## Computed work function and surface energy of selected films that contain oxygen

Calculations with PBEsol in GPAW 26.7.0 provide the work function and surface energy of the 11 films that contain oxygen compiled below.

| crystal | crystal structure | film | work function (eV) | surface energy (J/m²) |
|---|---|---|---|---|
| TiO(100) | C2/m | 7.9 Å | 3.3 | 2.299 |
| NaCoO2(11-20) | R-3m | 7.2 Å | 3.3 | 1.805 |
| RuO2(001) | Pa-3 | 4.8 Å | 5.2 | 1.693 |
| NbWO4(100) | P-42_1m | 9.9 Å | 5.1 | 1.271 |
| PtRhO4(010) | Cmmm | 6.4 Å | 6.6 | 1.103 |
| Ca4SbAsO(100) | I4mm | 6.8 Å | 3.4 | 0.948 |
| CeZnSbO(100) | P4/nmm | 8.2 Å | 2.8 | 0.809 |
| IrMoO5(110) | Amm2 | 4.1 Å | 6.4 | 0.779 |
| CdPdO3(010) | Cc | 14.2 Å | 6.2 | 0.515 |
| NaO2(010) | Pnnm | 8.3 Å | 4.8 | 0.356 |
| NaAgO(110) | half-Heusler | 9.9 Å | 3.5 | 0.192 |

PtRhO4(010) has the largest work function in the table (6.6 eV), and CeZnSbO(100) the smallest work function (2.8 eV). Within the present data, the work function gives no clear indication of the surface energy.